We calculate density and mean nearest-neighbour distance for 8 crystals of four elements with MACE-MPA-0+D3(BJ), running MACE 0.3.16, and list the results below. We take the mean atomic mass from the formula, not from the calculations.

| crystal | structure | mean atomic mass (u) | density (g/cm³) | mean nearest-neighbour distance (Å) |
|---|---|---|---|---|
| ZrHfSi2O8 | I-4 | 37.82 | 6.33 | 1.7426 |
| Si3Ge2SnN8 | Pm | 32.88 | 4.58 | 1.7755 |
| MgAl2SnO6 | R32 | 29.30 | 5.04 | 1.9161 |
| Nb2ZnCdO7 | C2 | 43.24 | 4.93 | 1.9240 |
| La2MgMnO6 | R-3 | 45.31 | 6.35 | 2.0314 |
| ScNbPb2O6 | P4/mmm | 64.83 | 7.86 | 2.1617 |
| Sr2ZrHfO6 | C2/m | 54.09 | 6.45 | 2.1700 |
| BiAsTe2Se | R3m | 123.61 | 7.12 | 2.9257 |

The density is highest for ScNbPb2O6 (7.86 g/cm³) and lowest for Si3Ge2SnN8 (4.58 g/cm³). We see a general tendency for a higher density to go with a higher mean atomic mass.

Compare ZrHfSi2O8 with Nb2ZnCdO7: the density of ZrHfSi2O8 is higher (6.33 g/cm³ against 4.93 g/cm³), and still its mean atomic mass is lower, at 37.82 u against 43.24 u. Nb2ZnCdO7 is the less dense of the two although its atoms are heavier. They take up more room, 14.57 Å³ per atom against 9.93 Å³ for ZrHfSi2O8, and since density is the mean atomic mass over the volume per atom, that accounts for it.